The table lists the mean nearest-neighbour distance and surface energy of 10 films with (110) faces that contain oxygen. All values were calculated with PET-OMat-S in UPET.

| crystal | crystal structure | film | mean nearest-neighbour distance (Å) | surface energy (J/m²) |
|---|---|---|---|---|
| VCrO4(110) | Cmcm | 13.9 Å | 1.774 | 1.6 |
| TaNO(110) | P2_1/c | 10.5 Å | 1.995 | 1.6 |
| MgVO3(110) | Cmcm | 18.6 Å | 1.834 | 1.2 |
| YTaO4(110) | C2/c | 4.7 Å | 1.947 | 0.9 |
| LuVO4(110) | I4_1/amd | 4.9 Å | 1.814 | 0.7 |
| TiO2(110) | rutile | 9.7 Å | 1.901 | 0.7 |
| Ba2ZnMoO6(110) | Fm-3m | 8.7 Å | 2.114 | 0.7 |
| CaCrO4(110) | I4_1/amd | 5.2 Å | 1.768 | 0.4 |
| V2Cd2O7(110) | C2/m | 16.3 Å | 1.834 | 0.4 |
| SrEuO2(110) | P4/mmm | 10.3 Å | 2.471 | 0.3 |

Between surface energy and mean nearest-neighbour distance, no clear connection appears in this table. At the top of the range in mean nearest-neighbour distance stands SrEuO2(110), with 2.471 Å. At the bottom stands CaCrO4(110), with 1.768 Å.